# Numerical experiment: maximum shift of a host atom, outward shift of the neighbours and defect formation energy of point defects in crystals that contain sulfur

Recorded below are the maximum shift of a host atom, outward shift of the neighbours and defect formation energy of 7 point defects in crystals that contain sulfur. Every value was calculated with PBE+D3(BJ) using GPAW 26.7.0.

| crystal | crystal structure | defect | max. shift of a host atom (Å) | mean outward shift of neighbours (Å) | defect formation energy (eV) |
|---|---|---|---|---|---|
| W3MoS8 | P-6m2 | Mo vacancy, cell of 47 atoms | 0.028 | 0.0 | 6.92 |
| Al8Se5S3 | P3m1 | Al vacancy (site 5 of 8), cell of 47 atoms | 1.240 | -0.7 | 2.64 |
| ZrTiS4 | P-3m1 | Zr vacancy, +1% biaxial strain in the (0001) plane, cell of 23 atoms | 0.045 | 0.0 | 9.05 |
| PtS2 | CdI2 type | S-on-Pt antisite, cell of 27 atoms | 0.097 | 0.1 | 0.62 |
| TaMoS4 | P-3m1 | S vacancy (site 2 of 4), cell of 35 atoms | 0.352 | 0.2 | 3.22 |
| WSeS | P-6m2 | W vacancy (next to 6 S), cell of 23 atoms | 0.077 | 0.0 | 6.31 |
| GeS2 | P4_2/nmc | Ge vacancy, cell of 23 atoms | 1.712 | -0.3 | 1.71 |

The highest defect formation energy belongs to the Zr vacancy in ZrTiS4 (9.05 eV) and the lowest to the S-on-Pt antisite in PtS2 (0.62 eV). Sorting the table by maximum shift of a host atom shows the defect formation energy decreasing for the most part. A departure from this is found for the Al vacancy in Al8Se5S3 and the S-on-Pt antisite in PtS2. Although the maximum shift of a host atom of the Al vacancy in Al8Se5S3 is larger (1.240 Å versus 0.097 Å), its defect formation energy is higher (2.64 eV versus 0.62 eV).

The defects considered carry no charge. Their energies are stated for atoms exchanged with the pure elements.